The 6 crystals of space group P-6 in this table are compared by effective hole mass, band gap and mean nearest-neighbour distance. The calculations used PBE and were run in the unnamed code.

| crystal | hole mass (mₑ) | band gap (eV) | mean nearest-neighbour distance (Å) |
|---|---|---|---|
| Hf3Si3N8 | 2.957 | 2.247 | 1.838 |
| Ti3Si3N8 | 1.774 | 1.926 | 1.799 |
| Hf3Ge3N8 | 1.345 | 1.497 | 1.921 |
| Zr3Sn3N8 | 1.189 | 1.064 | 2.059 |
| CaHgGeSe3 | 0.894 | 0.663 | 2.646 |
| Sc3V3N8 | 1.270 | 0.612 | 1.831 |

Of the crystals listed, Hf3Si3N8 has the largest band gap, 2.247 eV, and Sc3V3N8 has the smallest, 0.612 eV. As a rule, a larger effective hole mass goes with a larger band gap, though not in every case. Compare Sc3V3N8 (effective hole mass 1.270 mₑ, band gap 0.612 eV) with Zr3Sn3N8 (effective hole mass 1.189 mₑ, band gap 1.064 eV). The effective hole mass is larger for Sc3V3N8, but the band gap is smaller, contrary to the tendency.

PBE usually underestimates band gaps compared with measurement.